A table of films with (110) faces and their minimum direct gap and electron affinity

We calculated the minimum direct gap and electron affinity for 9 films with (110) faces with PBEsol in VASP 6.6.1, and the results are listed below.

```
crystal          crystal structure                     film  minimum direct gap (eV)  electron affinity (eV)
AlN(110)                         –  11 Å, Al at the surface                    2.649                     3.1
SiGe(110)              zinc blende         13.8 Å, H-capped                    0.814                     3.6
GaN(110)                         –  11 Å, Ga at the surface                    1.586                     4.3
Si(110)                    diamond          3.8 Å, H-capped                    2.042                     3.0
Ge(110)                    diamond         16.1 Å, H-capped                    0.680                     3.8
InN(110)               zinc blende                    7.1 Å                    0.668                     4.7
YSc4InN6(110)                    –   9 Å, In at the surface                    0.396                     3.8
KHS(110)                    Pmc2_1                    4.1 Å                    3.001                     1.3
GaInTl2Se4(110)               P2/m                   13.6 Å                    1.170                     3.6
```

There is a tendency here: a larger minimum direct gap usually goes along with a smaller electron affinity. The trend is not followed by GaN(110) and SiGe(110). The minimum direct gap of GaN(110) is larger (1.586 eV, against 0.814 eV for SiGe(110)), while the electron affinity of GaN(110), at 4.3 eV, is larger than the 3.6 eV of SiGe(110).